For this table we took 10 crystals that contain oxygen and ran LDA+U calculations in SIESTA 5.4.2 to get their minimum direct gaps. The structures we used had already been relaxed with PBEsol, a different method from the one used here. Mean atomic mass was taken straight from the formula rather than from the calculations.

| crystal | mean atomic mass (u) | minimum direct gap (eV) |
|---|---|---|
| Li2TaNbO6 (R-3) | 38.4 | 2.9 |
| TiSnPb2O6 (P4/mmm) | 67.7 | 2.1 |
| Sr2ZrTiO6 (P4/mmm) | 41.0 | 2.7 |
| Sr2ZrTiO6 (Fm-3m) | 41.0 | 2.7 |
| AlInCu2O4 (R-3m) | 41.6 | 1.9 |
| HfTiSi2O8 (I-4m2) | 34.2 | 3.0 |
| V2AuSbO7 (C2) | 48.4 | 2.0 |
| BaSr2Hf3O9 (P-3m1) | 66.1 | 3.7 |
| MgSO4 (Cmcm) | 20.1 | 5.6 |
| MgSiO3 (C2/c) | 20.1 | 4.7 |

For minimum direct gap, the range ran from 1.9 eV for AlInCu2O4 up to 5.6 eV for MgSO4. We saw mean atomic mass run against minimum direct gap in the main, so that a larger minimum direct gap usually went with a lower mean atomic mass. Take BaSr2Hf3O9 and Sr2ZrTiO6 (P4/mmm). BaSr2Hf3O9 had a larger minimum direct gap (3.7 eV vs. 2.7 eV) but a higher mean atomic mass (66.1 u vs. 41.0 u), which went against the trend. Whether each of these crystals can be made was not something these calculations could answer, and some of them exist only on paper.